**Computed net spin moment per atom and band gap for crystals of two elements**

We calculated the net spin moment per atom and band gap of 13 crystals of two elements with HSE06 as implemented in VASP 6.6.1, and the table that follows reports the values obtained. The geometries entering the calculations had been obtained earlier by relaxation with rev-vdW-DF2.

```
crystal  structure  net moment per atom (μB)  band gap (eV)
CuBr2    CdI2 type                       0.3           0.00
FeI2     CdI2 type                       1.3           0.00
CrS2         Fd-3m                       0.8           0.00
VTe2        P6_3mc                       0.5           0.00
CrS2         I-42d                       0.7           0.00
CoCl2         R-3m                       1.0           3.96
CrBr2          P-1                       0.0           2.91
MnI2     CdI2 type                       1.7           3.13
MnTe2         Pa-3                       1.2           0.00
FeTe     rock salt                       1.8           0.00
MnTe2    CdI2 type                       1.0           0.00
MnTe2     P6_3/mmc                       1.0           0.00
NiCl2         R-3m                       0.7           4.01
```

The calculated net spin moment per atom reaches its largest value for FeTe, namely 1.8 μB, and its smallest for CrBr2, namely 0.0 μB. Sorting the crystals by net spin moment per atom does not bring their band gap into any recognizable order. For the 3 crystals that contain chromium, the mean net spin moment per atom is 0.5 μB, and for all other crystals in the table it is 1.1 μB.